Density of states near the Fermi level and maximum atomic spin moment of crystals of space group Cmmm

The table holds calculated density of states near the Fermi level and maximum atomic spin moment of 6 crystals of space group Cmmm. Method: PBEsol. Program: Quantum ESPRESSO. The mean atomic mass follows directly from the formula. It was not calculated.

```
crystal      DOS within 0.2 eV of the Fermi level (states/eV per atom)  mean atomic mass (u)  max. spin moment of an atom (μB)
VMnO4                                                              0.5                  28.3                               2.3
HfVO4                                                              0.6                  48.9                               0.8
CoCu3                                                              0.7                  62.4                               1.7
Mn2Co3Pt                                                           1.4                  80.3                               2.8
MnNi2Pd2Pt3                                                        1.4                 121.3                               3.4
MnIr5                                                              0.8                 169.3                               2.4
```

The maximum atomic spin moment is largest for MnNi2Pd2Pt3 (3.4 μB) and smallest for HfVO4 (0.8 μB). A larger maximum atomic spin moment mostly goes with a higher density of states near the Fermi level. VMnO4 and HfVO4 break the trend. The maximum atomic spin moment is larger for VMnO4 (2.3 μB) than for HfVO4 (0.8 μB). The density of states near the Fermi level is lower for VMnO4 (0.5 states/eV per atom) than for HfVO4 (0.6 states/eV per atom).